The table below lists the ionisation energy, surface energy, band gap and electron affinity of 15 films with (001) faces, all calculated with PBEsol in VASP.

```
crystal      crystal structure    film  ionisation energy (eV)  surface energy (J/m²)  band gap (eV)  electron affinity (eV)
SnSe(001)            rock salt   8.9 Å                    4.07                  0.292           0.18                   3.897
PtSnS(001)               P2_13   9.2 Å                    5.11                  1.002           0.53                   4.576
OsS2(001)                 Pa-3   5.6 Å                    4.95                  1.601           0.60                   4.348
K2MnF4(001)             I4/mmm   6.6 Å                    2.02                  0.228           0.92                   1.099
Li4NF(001)              I4_1/a   9.8 Å                    2.48                  0.791           1.00                   1.484
LiGaO2(001)           I4_1/amd   8.5 Å                    5.61                  1.152           1.45                   4.160
TiSiO4(001)               P2/c   6.7 Å                    6.00                  1.315           1.70                   4.304
SrS(001)             rock salt  12.0 Å                    4.56                  0.439           2.34                   2.225
MgSiO3(001)               C2/m  16.5 Å                    6.08                  1.575           2.77                   3.309
ZnWO4(001)                P2/c   9.9 Å                    7.81                  1.083           2.87                   4.938
ScGaO3(001)               Pnma   7.5 Å                    6.59                  1.514           2.87                   3.717
NaH(001)             rock salt  21.6 Å                    4.15                  0.235           3.25                   0.900
GaCl2(001)                Pnna   4.7 Å                    6.89                  0.034           4.02                   2.870
KSbF6(001)               Fm-3m   9.0 Å                    9.73                  0.070           5.41                   4.319
LiF(001)             rock salt  22.0 Å                    7.67                  0.351           6.95                   0.720
```

As a general trend, a crystal with a higher ionisation energy tends to have a larger band gap too. The trend does not hold for TiSiO4(001) and NaH(001). Although the ionisation energy of TiSiO4(001) is higher (6.00 eV against 4.15 eV), its band gap of 1.70 eV is smaller than the 3.25 eV of NaH(001). A further exception is PtSnS(001), which has a higher ionisation energy than Li4NF(001) (5.11 eV compared with 2.48 eV) but a smaller band gap (0.53 eV compared with 1.00 eV). With ionisation energies of 7.81 eV and 7.67 eV, ZnWO4(001) and LiF(001) are close in this respect, yet the band gap is 2.87 eV for the one and 6.95 eV for the other. The highest ionisation energy in the table belongs to KSbF6(001), at 9.73 eV, and the lowest to K2MnF4(001), at 2.02 eV.